# Computed defect formation energy, maximum shift of a host atom and outward shift of the neighbours of point defects in crystals that contain magnesium

Listed are 10 point defects in crystals that contain magnesium with their defect formation energy, maximum shift of a host atom and outward shift of the neighbours, as calculated in UPET with PET-OMat-S.

| crystal | crystal structure | defect | defect formation energy (eV) | max. shift of a host atom (Å) | mean outward shift of neighbours (Å) |
|---|---|---|---|---|---|
| MgS | P6_3mc | Mg vacancy (site 1 of 2), cell of 31 atoms | 2.8 | 0.193 | 0.11 |
| Mg2AlIN2 | I-4m2 | I vacancy, cell of 29 atoms | 1.5 | 0.343 | −0.18 |
| SrMg4Ti | P-6m2 | Sr vacancy, cell of 35 atoms | 1.7 | 0.204 | −0.06 |
| MgSe | rock salt | Se vacancy, cell of 53 atoms | 4.1 | 0.048 | −0.05 |
| MgZnO2 | P3m1 | Mg vacancy, +2% biaxial strain in the (0001) plane, cell of 35 atoms | 8.1 | 0.379 | 0.24 |
| Mg3Cu8Pd | P-4m2 | Mg vacancy (next to 12 Cu, 2 Mg and 2 Pd), cell of 23 atoms | 1.9 | 0.180 | −0.02 |
| MgO | wurtzite | Mg vacancy, cell of 35 atoms | 8.4 | 0.271 | 0.20 |
| MgZnCdO3 | Cm | Mg-on-Zn antisite, +1% biaxial strain in the (11-20) plane, cell of 24 atoms | −2.8 | 0.030 | −0.02 |
| MgCdS2 | R-3m | S vacancy, cell of 27 atoms | 2.4 | 0.674 | −0.19 |
| MgI2 | – | Mg-on-I antisite, sheet, cell of 36 atoms | 7.1 | 0.218 | 0.22 |

Where the defect formation energy was higher, the outward shift of the neighbours was mostly larger too. Against this tendency, the S vacancy in MgCdS2 had a higher defect formation energy than the Mg-on-Zn antisite in MgZnCdO3 (2.4 eV and −2.8 eV) but a smaller outward shift of the neighbours (−0.19 Å and −0.02 Å). At the top of the range in defect formation energy stood the Mg vacancy in MgO with 8.4 eV, and at the bottom the Mg-on-Zn antisite in MgZnCdO3 with −2.8 eV. Only neutral defects were considered. Their energies assume exchange of atoms with the pure elements.